## Crystals of space group Pm that contain tellurium: lattice parameter b and Poisson's ratio

Below are the lattice parameter b and Poisson's ratio for 12 crystals of space group Pm that contain tellurium, calculated with MACE-MPA-0 as implemented in MACE 0.3.16.

```
crystal	b (Å)	Poisson's ratio
TiTaTe2Se2	3.613	0.2086
Fe2TeSeS2	3.421	0.2275
In4Te2SeS	4.257	0.2546
Sc3Zr2HfFeTe2	3.766	0.2892
Bi2SbAs5Te6	4.196	0.2938
BiSb2As5Te6	4.185	0.3019
Zn3HgTe2Se2	4.291	0.3115
Ga4Te2SeS	4.041	0.3200
Mg3Zn4CdTe8	4.507	0.3220
ZnCd2HgTe4	4.609	0.3307
Mg8TeSeS6	4.152	0.3488
GeSnBiSb3Te8	4.355	0.3758
```

As a rough rule in this table, the lattice parameter b is larger for crystals whose Poisson's ratio is higher, although not every pair follows it. One pair that goes against the trend is Ga4Te2SeS and In4Te2SeS. The Poisson's ratio is 0.3200 for Ga4Te2SeS and 0.2546 for In4Te2SeS, while the lattice parameter b is 4.041 Å and 4.257 Å, so the lattice parameter b of Ga4Te2SeS is smaller despite its higher Poisson's ratio. Looking at the Poisson's ratio, the extremes are GeSnBiSb3Te8 at 0.3758 and TiTaTe2Se2 at 0.2086.

As with any calculation of this kind, it remains open whether all of these crystals can be made, and some of them exist only on paper.